The table lists the band gaps of 7 crystals that contain cadmium. The values were calculated with PBE0@PBE in GPAW. All structures were first relaxed with r2SCAN+D3(BJ). The values were then calculated on these structures. The mean atomic mass depends only on the formula. The calculations do not affect it.

```json
[
  {"crystal": "ZnCd2Cl6 (P-3m1)", "mean atomic mass (u)": 55.9, "band gap (eV)": 5.76},
  {"crystal": "Cd3Br4Cl2 (P-1)", "mean atomic mass (u)": 80.9, "band gap (eV)": 4.75},
  {"crystal": "CdSnS2 (R3m)", "mean atomic mass (u)": 73.8, "band gap (eV)": 1.93},
  {"crystal": "CdCl2 (P-4m2)", "mean atomic mass (u)": 61.1, "band gap (eV)": 5.03},
  {"crystal": "CdI2 (P3m1)", "mean atomic mass (u)": 122.1, "band gap (eV)": 3.90},
  {"crystal": "Cd3Bi2S2Cl8 (C2/m)", "mean atomic mass (u)": 73.5, "band gap (eV)": 4.42},
  {"crystal": "ZnCdBr2Cl2 (Cm)", "mean atomic mass (u)": 68.1, "band gap (eV)": 5.06}
]
```

Among these crystals, the band gap is largest for ZnCd2Cl6 and smallest for CdSnS2. The values are 5.76 eV and 1.93 eV. The table shows a tendency. The higher the mean atomic mass, the smaller the band gap, in most cases. Cd3Br4Cl2 goes against this tendency when set beside CdSnS2. Its mean atomic mass is higher (80.9 u against 73.8 u). Its band gap is larger (4.75 eV against 1.93 eV).